# Values of formation energy and band gap for a set of crystals of space group C2/m that contain oxygen

We look at 10 crystals of space group C2/m that contain oxygen in this table. The columns hold the formation energy and band gap. Every value was calculated with GPAW 26.7.0 using PBEsol.

| crystal | formation energy (eV/atom) | band gap (eV) |
|---|---|---|
| NaAgO2 | −0.719 | 0.70 |
| Y2O3 | −3.650 | 4.01 |
| Sr2TaRuO6 | −2.555 | 0.00 |
| HfW3O8 | −2.223 | 0.00 |
| Zr2N2O | −2.223 | 1.73 |
| AlRuSb2O6 | −1.363 | 0.00 |
| ZrHfTi2O8 | −3.256 | 2.15 |
| Zr2HfTiO8 | −3.368 | 2.51 |
| AlRuBi2O6 | −1.447 | 0.00 |
| Sr2RuBiO6 | −1.875 | 0.00 |

The band gap and the formation energy tend to move in opposite directions in this table. A crystal with a larger band gap will most often have a lower formation energy. A few may break the pattern. Not every pair follows the trend. For NaAgO2 the band gap is 0.70 eV and the formation energy is −0.719 eV/atom. For Sr2TaRuO6 they are 0.00 eV and −2.555 eV/atom. So NaAgO2 has the larger band gap, but its formation energy is higher. In this table, 4 crystals contain ruthenium. Their mean band gap is 0.00 eV. The remaining crystals average 1.85 eV.

Keep in mind that not every crystal here has been made. Some exist only on paper, and the calculations cannot tell which.